### Crystals that contain lead and their calculated band gaps

Listed below are the calculated band gaps of 20 crystals that contain lead. The calculations were done with LAK in VASP 6.6.1. The crystal structures used here had been relaxed beforehand with PBEsol. The column with the mean atomic mass contains no calculated values. These follow from the formula of each crystal.

\begin{tabular}{lrrr}
\hline
crystal & structure & mean atomic mass (u) & band gap (eV) \\
\hline
SiGePb2O8 & Pmmm & 54 & 0.000 \\
Si2Pb5C3 & Cm & 113 & 0.000 \\
PtPb3TeSe3 & P4/mmm & 148 & 0.000 \\
CrPbO4 & Cmmm & 54 & 0.000 \\
CdPbS2 & P4/mmm & 96 & 0.000 \\
VPb3N3 & Cmcm & 102 & 0.000 \\
NbMnPb & P-62m & 118 & 0.000 \\
ZnPb2SeS2 & P-3m1 & 104 & 0.379 \\
SiGePb2O8 & Cmm2 & 54 & 0.383 \\
Pb3TeSe2 & Immm & 151 & 0.824 \\
Pb5TeSe2S2 & R-3m & 139 & 0.875 \\
PbS & rock salt & 120 & 0.968 \\
Si2PbN4 & P2\_1/m & 46 & 1.475 \\
MgPb2S3 & Pmn2\_1 & 89 & 1.525 \\
Zr2Pb3O7 & I4/mmm & 76 & 2.653 \\
Tl4PbI6 & Pbam & 162 & 2.698 \\
Sc2ZrPbO6 & R32 & 48 & 2.899 \\
CaHfSnPbO6 & F-43m & 64 & 4.085 \\
BaSr2PbHF7 & Pm & 54 & 4.237 \\
PbF2 & Pnma & 82 & 4.895 \\
\hline
\end{tabular}

We find no clear connection between the band gap and the mean atomic mass for these crystals. The band gap hardly distinguishes Zr2Pb3O7 (2.653 eV) from Tl4PbI6 (2.698 eV), but the mean atomic mass does: 76 u against 162 u.